Below are N12 values of elastic constant C11 and formation energy for 12 crystals of three elements, all calculated with VASP.

| crystal | C11 (GPa) | formation energy (eV/atom) |
|---|---|---|
| MgTiO3 (R3c) | 324.16 | -2.8915 |
| Sb2SeO2 (I4/mmm) | 171.57 | -0.8931 |
| MgHgS2 (R-3m) | 56.88 | -0.6239 |
| LiGaSe2 (I-42d) | 56.14 | -0.8466 |
| BaTiO3 (cubic perovskite) | 310.69 | -3.0554 |
| LuAuO2 (P6_3/mmc) | 189.03 | -2.1683 |
| BeCu3S4 (P-43m) | 127.47 | -0.2809 |
| MgSiO3 (R3c) | 495.95 | -2.6648 |
| BaGeO3 (cubic perovskite) | 260.34 | -2.1310 |
| MgHgTe2 (I-42d) | 46.45 | -0.3895 |
| AlAuTe2 (I-42d) | 72.45 | -0.1881 |
| BaSiO3 (cubic perovskite) | 288.75 | -2.5368 |

BaTiO3 sits at the bottom of the formation energy range with -3.0554 eV/atom, and AlAuTe2 at the top with -0.1881 eV/atom. A higher formation energy mostly goes with a lower elastic constant C11, though not in every case. BeCu3S4 runs against this trend: its formation energy is higher than that of LiGaSe2 (-0.2809 eV/atom against -0.8466 eV/atom), yet its elastic constant C11 is higher (127.47 GPa against 56.14 GPa). The comparison of MgSiO3 with BaTiO3 also runs against the tendency. MgSiO3 has a higher formation energy, -2.6648 eV/atom compared with -3.0554 eV/atom, while its elastic constant C11, 495.95 GPa, is higher than that of BaTiO3, 310.69 GPa. Averaged over the 7 crystals that contain oxygen, the formation energy is -2.3344 eV/atom, against -0.4658 eV/atom for the rest.